**Longitudinal speed of sound, Poisson's ratio and shear modulus of crystals that contain copper**

The data cover 11 crystals that contain copper. For each one the table gives the longitudinal speed of sound, Poisson's ratio and shear modulus. We calculated them with PBEsol, using VASP.

| crystal | longitudinal speed of sound (km/s) | Poisson's ratio | shear modulus (GPa) |
|---|---|---|---|
| AlCuRu2 (Pmm2) | 6.011 | 0.3437 | 79.6 |
| LaCu2Si2 (Fmmm) | 5.827 | 0.2390 | 75.1 |
| Ti2AlCu (P4/mmm) | 6.399 | 0.2892 | 63.8 |
| ZrAl2Cu (P4/nmm) | 6.042 | 0.2568 | 63.4 |
| AlNiCu (Pmmm) | 5.811 | 0.3175 | 53.5 |
| ScGaCu2O4 (R-3m) | 6.406 | 0.3530 | 50.2 |
| Ga2CuPSeS (C222_1) | 5.247 | 0.2934 | 38.6 |
| YCuTeO (Pmm2) | 4.458 | 0.3282 | 30.7 |
| Cu2HgSiTe4 (I-42m) | 3.624 | 0.3236 | 22.5 |
| CuAgBr2 (P4/mmm) | 3.360 | 0.4029 | 12.1 |
| LiCu3O2 (R-3m) | 4.580 | 0.4562 | 8.6 |

The shear modulus is highest for AlCuRu2 and lowest for LiCu3O2. The values are 79.6 GPa and 8.6 GPa. Crystals with a higher shear modulus mostly have a higher longitudinal speed of sound as well. There are exceptions. LaCu2Si2 is an exception. Its shear modulus is higher than that of ScGaCu2O4 (75.1 GPa against 50.2 GPa). Yet its longitudinal speed of sound is lower: 5.827 km/s against 6.406 km/s. This also happens for AlCuRu2 and Ti2AlCu. AlCuRu2 has a higher shear modulus than Ti2AlCu (79.6 GPa vs. 63.8 GPa). Its longitudinal speed of sound is still lower than that of Ti2AlCu (6.011 km/s vs. 6.399 km/s). Mean shear modulus: 65.1 GPa for the 4 crystals that contain aluminium, 34.0 GPa for the others.